Values of product of resistivity and mean free path and Drude plasma energy for a set of crystals that contain tantalum

Below are the product of resistivity and mean free path and Drude plasma energy of 10 crystals that contain tantalum, all calculated with PBEsol in the unnamed code.

```
crystal             resistivity × mean free path (×10⁻¹⁶ Ω m²)  Drude plasma energy (eV)
TaNb2W (F-43m)                                             4.8                     8.630
TaAu3 (P4/mmm)                                             8.7                     6.606
TaW3 (Cmmm)                                               10.1                     6.720
TaSiC2 (P-4m2)                                            10.6                     4.688
TaSb2 (I4/mcm)                                            13.4                     4.346
TaNb2CN2 (P-6m2)                                          13.5                     3.995
ZrTaGe2 (P4/mmm)                                          13.8                     4.333
ZrHfTa2Si2 (Fmm2)                                         14.3                     3.996
TaNb2MoC2 (P3m1)                                          15.7                     3.965
TaWSi2Ge2 (P4/mmm)                                        21.6                     3.932
```

Where the product of resistivity and mean free path is larger, the Drude plasma energy tends to be lower. Against this, TaW3 has a larger product of resistivity and mean free path than TaAu3 (10.1 ×10⁻¹⁶ Ω m² against 8.7 ×10⁻¹⁶ Ω m²), while its Drude plasma energy is higher: 6.720 eV against 6.606 eV. A mean product of resistivity and mean free path of 15.5 ×10⁻¹⁶ Ω m² holds for the 3 crystals that contain silicon, compared with 11.4 ×10⁻¹⁶ Ω m² for the others.